Crystals of space group P3m1 that contain nickel: mean nearest-neighbour distances

For this exercise I calculated the mean nearest-neighbour distances of 9 crystals of space group P3m1 that contain nickel with PBEsol, running VASP 6.6.1, and collected the results in the table below. Only the mean atomic mass is not a calculated result here. The formula determines it.

```
crystal	mean atomic mass (u)	mean nearest-neighbour distance (Å)
Ni3Si5As	43.5	2.325
Ni3Si5P	38.6	2.329
Ni3Si5Sb	48.7	2.334
Ni3Si5Bi	58.4	2.336
Ni5Pt3Si4	82.6	2.350
Fe3CoNi2	57.3	2.394
Al3NiRh	48.5	2.473
NiAg2Sn	98.3	2.648
Ti2NiMo3	73.7	2.657
```

I see a tendency for mean nearest-neighbour distance and mean atomic mass to go up together, with some exceptions. Not every pair fits. The mean atomic mass of Al3NiRh is lower than that of Ni3Si5Bi (48.5 u against 58.4 u), although the mean nearest-neighbour distance of Al3NiRh is larger (2.473 Å against 2.336 Å). I expected a steady trend along Ni3Si5P 2.329 Å, Ni3Si5As 2.325 Å, Ni3Si5Sb 2.334 Å, Ni3Si5Bi 2.336 Å, a series in which just one element moves down a group, but the mean nearest-neighbour distance changes direction. Compare NiAg2Sn and Ti2NiMo3: almost equal in mean nearest-neighbour distance, at 2.648 Å and 2.657 Å, yet far apart in mean atomic mass, at 98.3 u and 73.7 u. Of all entries, Ti2NiMo3 has the largest mean nearest-neighbour distance, at 2.657 Å, and Ni3Si5As the smallest, at 2.325 Å.